### Crystals of two elements: mean nearest-neighbour distances

The table below lists the mean nearest-neighbour distances of 17 crystals of two elements, as calculated with PET-OMat-S+D3(BJ) in UPET 0.3.1. Unlike the other columns, the mean atomic mass is not calculated but obtained from the formula of each crystal.

| crystal | structure | mean nearest-neighbour distance (Å) | mean atomic mass (u) |
|---|---|---|---|
| MgI2 | P6_3mc | 2.91 | 93 |
| ZrTe5 | Cmcm | 2.89 | 122 |
| BiBr3 | P6_322 | 2.88 | 112 |
| InTe | P-6m2 | 2.82 | 121 |
| Bi2S3 | Pnma | 2.70 | 103 |
| HgSe | wurtzite | 2.68 | 140 |
| HfCl4 | C2/c | 2.38 | 64 |
| SiP2 | Pbam | 2.25 | 30 |
| Y2O3 | R3m | 2.21 | 45 |
| SnC | P6_3mc | 2.18 | 65 |
| In2O3 | Ia-3 | 2.16 | 56 |
| TeO2 | Pmc2_1 | 1.91 | 53 |
| AlN | R3m | 1.89 | 20 |
| GeO2 | P3_121 | 1.76 | 35 |
| B6P | R-3m | 1.76 | 14 |
| BeO | wurtzite | 1.65 | 13 |
| CO2 | P4_12_12 | 1.38 | 15 |

The largest mean nearest-neighbour distance in the table belongs to MgI2 (2.91 Å), the smallest to CO2 (1.38 Å). In most cases, the crystals whose mean atomic mass is higher are also those whose mean nearest-neighbour distance is larger. One exception is HgSe. Its mean atomic mass of 140 u exceeds the 93 u of MgI2, while its mean nearest-neighbour distance, at 2.68 Å, is smaller than that of MgI2, at 2.91 Å.